Lattice parameter a and density for a set of crystals of space group F-43m that contain oxygen

The table below lists the lattice parameter a and density of 10 crystals of space group F-43m that contain oxygen, calculated with PBE in ABINIT 10.8.3.

| crystal | a (Å) | density (g/cm³) |
|---|---|---|
| Na4WMoO8 | 9.2269 | 4.23 |
| CaCdCo4O8 | 8.4560 | 5.67 |
| TlIO4 | 8.4375 | 4.37 |
| BaSrHfSnO6 | 8.3022 | 7.17 |
| SrCaZrHfO6 | 8.2803 | 5.77 |
| SrCaZrSnO6 | 8.2345 | 5.16 |
| BaSrZrTiO6 | 8.1742 | 5.59 |
| SrCaZrTiO6 | 8.0619 | 4.60 |
| TlClO4 | 7.8182 | 4.22 |
| TlO4F | 7.4026 | 4.71 |

Na4WMoO8 shows the largest lattice parameter a in the table (9.2269 Å), while the smallest belongs to TlO4F (7.4026 Å). No clear connection between the density and the lattice parameter a can be seen among these crystals. The 3 crystals that contain thallium have a mean lattice parameter a of 7.8861 Å, and the others one of 8.3909 Å.